Calculated lattice parameter a and density of crystals of space group I4/mmm that contain boron

The following 6 crystals of space group I4/mmm that contain boron were calculated with LDA in CP2K 2026.2, and the table gives their lattice parameter a and density. Mean atomic masses follow from the formula of each crystal and are not results of the calculations.

```json
[
  {"crystal": "Sc2BC2", "a (Å)": 3.27, "density (g/cm³)": 3.7, "mean atomic mass (u)": 25},
  {"crystal": "YNi2B2C", "a (Å)": 3.47, "density (g/cm³)": 6.5, "mean atomic mass (u)": 40},
  {"crystal": "YAg2B2C", "a (Å)": 3.71, "density (g/cm³)": 7.2, "mean atomic mass (u)": 56},
  {"crystal": "BSb", "a (Å)": 3.51, "density (g/cm³)": 7.2, "mean atomic mass (u)": 66},
  {"crystal": "LaCo2B2", "a (Å)": 3.53, "density (g/cm³)": 7.3, "mean atomic mass (u)": 56},
  {"crystal": "La3Ni2B2N3", "a (Å)": 3.71, "density (g/cm³)": 7.4, "mean atomic mass (u)": 60}
]
```

In general, the density is higher where the lattice parameter a is larger. The relation is a tendency, not a rule. YAg2B2C and LaCo2B2 do not follow this tendency. YAg2B2C has the larger lattice parameter a (3.71 Å against 3.53 Å), but its density (7.2 g/cm³) is lower than that of LaCo2B2 (7.3 g/cm³).